For 18 crystals that contain sulfur, the band gaps were calculated with r2SCAN+rVV10 in VASP. The results follow. The crystal structures were relaxed beforehand with PBEsol. Unlike the other columns, the mean atomic mass requires no calculation, only the formula.

```
crystal       structure  band gap (eV)  mean atomic mass (u)
Li8SeS3           Pm-3m            3.5                  19.2
LiFeS2            P-3m1            0.2                  31.7
ScS           rock salt            0.0                  38.5
AlGaS3             Imma            0.0                  38.6
MnS              Cmc2_1            2.1                  43.5
ZnS         zinc blende            2.7                  48.7
Mg2Sn3SeS4         Imm2            0.2                  61.2
Sn3P2S3           P-62m            0.0                  64.3
SICl                R-3            1.5                  64.8
Ge4PbS5          I4/mmm            0.0                  65.8
NbCu3Te2S2         Cmm2            0.0                  75.4
ZnHgS2              R3m            0.8                  82.5
Cs2TaAgS4          Fddd            2.8                  85.4
LaS           rock salt            0.0                  85.5
Cd5HgSe3S3           Cm            0.9                  91.3
LuS           rock salt            0.0                 103.5
Pb4Se3S          P4/mmm            0.4                 137.2
Pb4TeSe2S            Cm            0.6                 143.3
```

The data give no clear trend of mean atomic mass with band gap.